What follows is a table of 12 crystals of 5 elements together with their formation energies. The values are not measured but calculated, using PBEsol as implemented in VASP 6.6.1. The mean atomic mass in the table is not a result of the calculations but follows directly from the chemical formula.

```
crystal                 mean atomic mass (u)  formation energy (eV/atom)
Ba4ZrHf2TiO12 (I4/mmm)                    62                      -3.396
HfNbVIrO8 (Pmmm)                          54                      -2.366
BaMgCdTeO6 (F-43m)                        50                      -1.857
La3Y3TaNbS14 (P1)                         64                      -1.745
HfTi2Nb3CN5 (Cm)                          53                      -1.492
Zr2Hf4Ni3Pt3Ge6 (Pmm2)                   116                      -0.897
Sr2TiTaNi2As4 (C222)                      82                      -0.774
Al6Ag2AsP3Te4 (Fmm2)                      66                      -0.370
Al3Ga5InSb3As6 (P31m)                     76                      -0.238
CuAgHgSnSe4 (Aem2)                       101                      -0.175
AlGaInSb2As (C2)                          88                      -0.145
GaIn4Sb3AsP (Cm)                         100                      -0.116
```

Among these crystals the formation energy is highest for GaIn4Sb3AsP, at -0.116 eV/atom, and lowest for Ba4ZrHf2TiO12, at -3.396 eV/atom. A tendency can be seen between the two properties, in that a higher mean atomic mass usually comes with a higher formation energy.

The tendency does not hold everywhere. Compared with Al3Ga5InSb3As6, Zr2Hf4Ni3Pt3Ge6 has the higher mean atomic mass (116 u against 76 u) but a formation energy that is lower, -0.897 eV/atom against -0.238 eV/atom. Ba4ZrHf2TiO12 and BaMgCdTeO6 form another such case. The mean atomic mass of Ba4ZrHf2TiO12 (62 u) is higher than that of BaMgCdTeO6 (50 u), and still the formation energy of Ba4ZrHf2TiO12 is lower, at -3.396 eV/atom compared with -1.857 eV/atom. Among the 3 crystals that contain oxygen, the formation energy is -2.540 eV/atom on average, while the remaining crystals give a mean of -0.661 eV/atom.